**Calculated band gap and effective electron mass of crystals that contain mercury**

All band gap and effective electron mass values in the following table come from TASK calculations in VASP. The table covers 7 crystals that contain mercury. I took crystal structures that had already been relaxed with PBEsol.

```
crystal     structure  band gap (eV)  electron mass (mₑ)
Ca2MgHg3O6       C2/m            3.3               0.640
GaAgHg2Te4        I-4            0.4               0.036
Tl2HgSiTe4      I-42m            1.0               0.193
ZnHgSeS          P3m1            1.3               0.131
GaCuHg2Te4        I-4            0.4               0.034
CaMg2Hg3O6       C2/m            3.2               0.584
LiGaHg2Te4        I-4            1.3               0.142
```

- No crystal in the table has an effective electron mass above that of Ca2MgHg3O6 (0.640 mₑ) or below that of GaCuHg2Te4 (0.034 mₑ).
- On the whole, band gap rises with effective electron mass in this table, though not in every case.
- Not every pair fits. The band gap of Tl2HgSiTe4 is smaller than that of ZnHgSeS (1.0 eV against 1.3 eV), although the effective electron mass of Tl2HgSiTe4 is larger (0.193 mₑ against 0.131 mₑ).
- I split the table into the 4 crystals that contain tellurium and the remaining ones. Their mean effective electron masses are 0.101 mₑ and 0.452 mₑ.